Below are the shear modulus and bulk modulus of 8 crystals that contain nitrogen. All values were calculated with BEEF-vdW using VASP.

| crystal | structure | shear modulus (GPa) | bulk modulus (GPa) |
|---|---|---|---|
| Ti3CrN4 | Pm-3m | 169.7 | 259.81 |
| Ti4C3N | Pm-3m | 195.3 | 256.99 |
| Hf3CuN4 | Pm-3m | 138.7 | 247.97 |
| MgHf3N4 | Pm-3m | 179.2 | 244.32 |
| Hf3CdN4 | Pm-3m | 138.8 | 233.18 |
| Zn3GaN4 | P-43m | 41.7 | 130.37 |
| MgZn3C4N8 | R-3m | 33.1 | 100.41 |
| MgSn3C4N8 | R-3m | 23.9 | 62.83 |

The shear modulus ranges from 23.9 GPa for MgSn3C4N8 up to 195.3 GPa for Ti4C3N. As a rough rule here, the higher the shear modulus, the higher the bulk modulus. A case that breaks the pattern is Ti4C3N next to Ti3CrN4. Its shear modulus is higher, 195.3 GPa compared with 169.7 GPa, and still its bulk modulus is lower, 256.99 GPa compared with 259.81 GPa.